**Calculated mean nearest-neighbour distance and formation energy of crystals of space group Amm2**

The table below lists the mean nearest-neighbour distance and formation energy of 19 crystals of space group Amm2, calculated with LDA in VASP.

```
crystal,mean nearest-neighbour distance (Å),formation energy (eV/atom)
TiTaSi4,2.49,-0.52
Ti2Co5Ir,2.45,-0.39
HfTiOs2As2,2.53,-0.58
TiCoSi4,2.41,-0.39
PdPt5Ge3,2.48,-0.40
Cs4Ba3Na5,3.95,0.09
In2TeS,2.73,-0.35
Ga3InSb2As2,2.53,-0.15
Li8SiGeO8,1.80,-2.48
ScNbPb2O6,2.02,-2.65
Ti2TaPd3Ge3,2.52,-0.66
Ti2Pd3MoGe3,2.51,-0.57
TiNbSi4,2.49,-0.58
ZrTiSi4,2.51,-0.71
ZrWSi2Ge2,2.70,-0.30
ZrHfCo4Si2Ge2,2.34,-0.73
TiInNi,2.47,-0.16
NbGaPb2O6,2.03,-2.22
In3Ag2Au,2.85,-0.03
```

The formation energy ranges from -2.65 eV/atom for ScNbPb2O6 to 0.09 eV/atom for Cs4Ba3Na5. The formation energy and the mean nearest-neighbour distance broadly move together: crystals with a higher formation energy mostly show a larger mean nearest-neighbour distance. TiInNi and HfTiOs2As2 go against this tendency. TiInNi has the higher formation energy (-0.16 eV/atom against -0.58 eV/atom), yet its mean nearest-neighbour distance is smaller (2.47 Å against 2.53 Å). Ti2Co5Ir and Ti2TaPd3Ge3 provide a further counter-example. The formation energy is higher for Ti2Co5Ir than for Ti2TaPd3Ge3, at -0.39 eV/atom and -0.66 eV/atom respectively, whereas the mean nearest-neighbour distance of Ti2Co5Ir (2.45 Å) is smaller than that of Ti2TaPd3Ge3 (2.52 Å). Averaged over the 3 crystals that contain oxygen, the formation energy is -2.45 eV/atom. The remaining crystals average -0.40 eV/atom.